### Volume per atom, density and maximum zone-centre phonon frequency without LO shift of crystals that contain tin

For 15 crystals that contain tin, the table gives the volume per atom, density and maximum zone-centre phonon frequency without LO shift as calculated with LDA in VASP 6.6.1.

| crystal | volume per atom (Å³) | density (g/cm³) | max. phonon at Γ, no LO shift (cm⁻¹) |
|---|---|---|---|
| Si3Sn (P-4m2) | 22.863 | 3.69 | 457.77 |
| Ca2ZrSnO6 (P4/mmm) | 13.076 | 4.90 | 873.10 |
| BaSn2PbO6 (P4/mmm) | 13.490 | 8.34 | 743.31 |
| SnSiO4 (I-4m2) | 11.009 | 5.30 | 853.98 |
| AgAu2Sn (P-6m2) | 20.568 | 12.52 | 153.72 |
| TiCo2Sn (Heusler) | 13.102 | 9.01 | 231.58 |
| Si3Ge4Sn (Pmm2) | 22.640 | 4.52 | 404.04 |
| ZrTiSn2O6 (P4mm) | 12.944 | 6.06 | 830.43 |
| CuAu2Sn (Heusler) | 16.869 | 14.18 | 133.34 |
| Cs2SnPbI6 (Pmc2_1) | 40.758 | 5.51 | 134.66 |
| SnPbSe2 (R-3m) | 26.669 | 7.53 | 145.15 |
| Si4SnC5 (R3m) | 11.245 | 4.30 | 931.30 |
| SnF2 (fluorite) | 15.586 | 5.57 | 236.50 |
| Cs2SnI5Br (I4mm) | 38.961 | 5.20 | 184.46 |
| ZrSnPb2O6 (P4mm) | 13.733 | 8.71 | 788.01 |

The maximum zone-centre phonon frequency without LO shift tends to fall as the volume per atom rises. Compare Cs2SnI5Br with CuAu2Sn: the volume per atom is 38.961 Å³ and 16.869 Å³, so Cs2SnI5Br has the larger volume per atom. The maximum zone-centre phonon frequency without LO shift of Cs2SnI5Br (184.46 cm⁻¹) is nevertheless higher than that of CuAu2Sn (133.34 cm⁻¹).